For 8 crystals with the half-Heusler structure, the table gives the maximum zone-centre phonon frequency without LO shift, minimum optical phonon frequency, lattice parameter a and density. These are calculated values, obtained with HSE06 in VASP.

<table>
<tr><th>crystal</th><th>max. phonon at Γ, no LO shift (cm⁻¹)</th><th>min. optical phonon at Γ (cm⁻¹)</th><th>a (Å)</th><th>density (g/cm³)</th></tr>
<tr><td>HfIrSb</td><td>182.20</td><td>167</td><td>6.269</td><td>13.28</td></tr>
<tr><td>NbRuBi</td><td>218.02</td><td>167</td><td>6.231</td><td>11.07</td></tr>
<tr><td>HfPdSn</td><td>193.23</td><td>153</td><td>6.302</td><td>10.71</td></tr>
<tr><td>TiIrSb</td><td>237.35</td><td>200</td><td>6.106</td><td>10.56</td></tr>
<tr><td>NbRuAs</td><td>255.65</td><td>209</td><td>5.897</td><td>8.71</td></tr>
<tr><td>TiPdSn</td><td>223.33</td><td>196</td><td>6.144</td><td>7.82</td></tr>
<tr><td>NbRuP</td><td>297.19</td><td>254</td><td>5.782</td><td>7.73</td></tr>
<tr><td>MgInSb</td><td>143.48</td><td>93</td><td>7.063</td><td>4.92</td></tr>
</table>

The lattice parameter a and the minimum optical phonon frequency tend to move in opposite directions, so a larger lattice parameter a usually comes with a lower minimum optical phonon frequency. Crystals that contain antimony, 3 in this table, average 6.479 Å in lattice parameter a, while the others average 6.071 Å.